Density, volume per atom and minimum direct gap of crystals of two elements from calculation

We calculated the density, volume per atom and minimum direct gap of 11 crystals of two elements with optB88-vdW in SIESTA, and the table collects the results.

```
crystal,structure,density (g/cm³),volume per atom (Å³),minimum direct gap (eV)
Ta2O5,Pmm2,8.292,12.6,2.597
MgSe,P4_2/mnm,3.048,28.1,2.628
HfC,zinc blende,9.870,16.0,0.311
SnS2,R-3m,4.314,23.5,1.040
SrO,P4/nmm,5.133,16.8,3.307
ZrO2,Pca2_1,5.889,11.6,3.852
KCl,rock salt,2.031,30.5,5.282
KI,rock salt,3.244,42.5,4.127
SiS2,Ibam,2.115,24.1,2.726
La2O3,P-3m1,6.517,16.6,3.965
PbO,Pbcm,9.243,20.0,1.963
```

Crystals with a higher density mostly have a smaller volume per atom. PbO and ZrO2 go against this tendency: PbO has the higher density (9.243 g/cm³ against 5.889 g/cm³), yet its volume per atom, 20.0 Å³, is larger than that of ZrO2, 11.6 Å³. Density is the ratio of mean atomic mass to volume per atom. For PbO the volume per atom is larger than for ZrO2, but the mass is larger by more: 111.60 u against 41.07 u. Hence PbO is the denser crystal.